**Band gap and ionisation energy computed for films with (11-20) faces**

For 7 films with (11-20) faces, the table reports the band gap and ionisation energy, computed at the r2SCAN+D4 level in the unnamed code. Before the present calculations, each structure was relaxed with PBE.

```
crystal          crystal structure    film  band gap (eV)  ionisation energy (eV)
InCuO2(11-20)             P6_3/mmc   8.4 Å          0.400                     4.6
MgHgTeSe(11-20)                R3m  11.2 Å          1.450                     5.5
Al2PN(11-20)                  P3m1   8.7 Å          1.519                     5.3
Mg3ZnO4(11-20)                R-3m   6.0 Å          1.945                     5.0
GaInAs2(11-20)                P3m1   4.2 Å          2.019                     5.7
Ga5As2P3(11-20)                R3m   4.0 Å          2.067                     5.7
CdHgTeS(11-20)                P3m1   4.5 Å          2.082                     5.8
```

The band gap ranges from 0.400 eV for InCuO2(11-20) to 2.082 eV for CdHgTeS(11-20). Across the table, the ionisation energy mostly rises with the band gap, though not in every case. The tendency does not hold for Mg3ZnO4(11-20) and MgHgTeSe(11-20). Although the band gap of Mg3ZnO4(11-20) is larger (1.945 eV compared with 1.450 eV), its ionisation energy, 5.0 eV, is lower than that of MgHgTeSe(11-20), 5.5 eV.